For 11 crystals with the rock-salt structure, the minimum direct gaps were calculated with HSE06 using Quantum ESPRESSO 7.5. The results are collected in the following table. Structural relaxation had been performed separately, with PBE, before the values reported here were computed. The column for mean atomic mass requires no calculation, since it is determined by the chemical formula.

\begin{tabular}{lrr}
\hline
crystal & minimum direct gap (eV) & mean atomic mass (u) \\
\hline
LuN & 1.80 & 94.5 \\
BaO & 3.35 & 76.7 \\
MgO & 6.23 & 20.2 \\
NaF & 8.20 & 21.0 \\
ScN & 1.99 & 29.5 \\
AlN & 6.89 & 20.5 \\
BaS & 3.17 & 84.7 \\
NaH & 5.78 & 12.0 \\
KH & 4.46 & 20.1 \\
SrS & 4.00 & 59.8 \\
NaBr & 5.20 & 51.4 \\
\hline
\end{tabular}

Crystals with a larger minimum direct gap tend to have a lower mean atomic mass, although the relation is not strict. A counterexample is provided by NaF and NaH. The former has the larger minimum direct gap, 8.20 eV as opposed to 5.78 eV, but the higher mean atomic mass, 21.0 u as opposed to 12.0 u.